# Computed lattice parameter c, density of states near the Fermi level and lattice parameter b across crystals of space group Pmn2_1

The lattice parameter c, density of states near the Fermi level and lattice parameter b of 10 crystals of space group Pmn2_1 follow, all computed in GPAW with LDA.

| crystal | c (Å) | DOS within 0.2 eV of the Fermi level (states/eV per atom) | b (Å) |
|---|---|---|---|
| NiPtSiGe | 5.801 | 0.258 | 5.476 |
| GaCuSe2 | 5.510 | 0.048 | 7.796 |
| ZrVSi2 | 5.024 | 0.657 | 6.410 |
| PtIrGe2 | 6.144 | 0.146 | 5.487 |
| CoPdSiGe | 5.992 | 0.323 | 5.381 |
| NiIrSiGe | 5.893 | 0.178 | 5.253 |
| GeSn2C | 5.445 | 0.087 | 7.908 |
| CoIrSiGe | 6.077 | 0.654 | 5.365 |
| Si2GeC | 4.838 | 0.132 | 7.118 |
| GePb2C | 5.723 | 0.140 | 8.219 |

A larger lattice parameter b mostly comes with a lower density of states near the Fermi level. Exceptions exist, among them ZrVSi2 and NiIrSiGe. The lattice parameter b of ZrVSi2 is larger (6.410 Å versus 5.253 Å), while its density of states near the Fermi level is higher (0.657 states/eV per atom versus 0.178 states/eV per atom). The density of states near the Fermi level is highest for ZrVSi2, at 0.657 states/eV per atom, and lowest for GaCuSe2, at 0.048 states/eV per atom. Averaged over the 6 crystals that contain silicon, the density of states near the Fermi level is 0.367 states/eV per atom. The others average 0.105 states/eV per atom.